# Calculated transverse speed of sound, elastic constant C12, formation energy and Poisson's ratio for crystals that contain antimony

The table lists transverse speed of sound, elastic constant C12, formation energy and Poisson's ratio for 14 crystals that contain antimony, all calculated at the SevenNet-0 level with SevenNet.

```
crystal     structure  transverse speed of sound (km/s)  C12 (GPa)  formation energy (eV/atom)  Poisson's ratio
In4CdSb4S         R3m                              1.49      28.97                     -0.2036           0.3566
In2SbP            R3m                              1.53      29.17                     -0.1211           0.3602
In5SbAs2P2        R3m                              1.75      30.51                     -0.1798           0.3338
Al2SbAs         P-4m2                              2.36      32.58                     -0.3238           0.3274
AlIn2SbAs2       P3m1                              1.81      33.80                     -0.2411           0.3438
AlGa2SbAs2       P3m1                              2.16      38.01                     -0.3053           0.3156
HgSbSe2          R-3m                              1.15      44.32                     -0.1252           0.4052
BaZrNi2Sb2        R3m                              1.83      47.99                     -0.7125           0.3314
In7Cu4Sb          R3m                              1.19      48.80                      0.0013           0.4128
ThSbTe         P4/nmm                              1.52      61.43                     -1.0740           0.3557
ThSbS          P4/nmm                              1.82      97.90                     -1.3936           0.3570
Nb3Sb           Pm-3n                              2.83     127.45                     -0.2341           0.3289
ZrNi2Sb      P6_3/mmc                              1.93     139.75                     -0.5701           0.3966
TiNi2Sb      P6_3/mmc                              1.45     156.84                     -0.4483           0.4440
```

Of all entries, TiNi2Sb has the highest Poisson's ratio (0.4440) and AlGa2SbAs2 the lowest (0.3156). The Poisson's ratio mostly runs against the transverse speed of sound here, with some exceptions.

ZrNi2Sb and In5SbAs2P2 go against this: ZrNi2Sb has the higher transverse speed of sound (1.93 km/s against 1.75 km/s), yet its Poisson's ratio is higher, 0.3966 against 0.3338. Here too the tendency breaks down. With 1.53 km/s, In2SbP has a higher transverse speed of sound than In4CdSb4S (1.49 km/s). Its Poisson's ratio of 0.3602 is nonetheless higher than the 0.3566 found for In4CdSb4S. Splitting the table, the 4 crystals that contain arsenic give a mean Poisson's ratio of 0.3301, and the remaining ones 0.3748.